Band gaps in a set of crystals that contain boron

We calculated the band gaps of 8 crystals that contain boron with BLYP, using VASP 6.6.1. The table shows the results. The calculations used crystal structures that had been relaxed beforehand with PBEsol. The mean atomic mass is taken from the formula, so it is not an output of the calculations.

| crystal | structure | mean atomic mass (u) | band gap (eV) |
|---|---|---|---|
| AlBN2 | P3m1 | 16.5 | 4.5 |
| FeBO3 | R-3c | 22.9 | 0.6 |
| ScBAsP | R3m | 40.4 | 0.5 |
| MnBO3 | R-3 | 22.7 | 0.2 |
| Fe2B | I4/mcm | 40.8 | 0.0 |
| FeB | Pnma | 33.3 | 0.0 |
| TlBAsP | R3m | 80.3 | 0.0 |
| BSbAsP | R3m | 59.6 | 0.0 |

As a tendency, the band gap decreases as the mean atomic mass increases, so crystals with a higher mean atomic mass mostly show a smaller band gap. An exception is FeBO3, whose mean atomic mass of 22.9 u is higher than that of MnBO3 (22.7 u), while its band gap, 0.6 eV, is larger than that of MnBO3, 0.2 eV.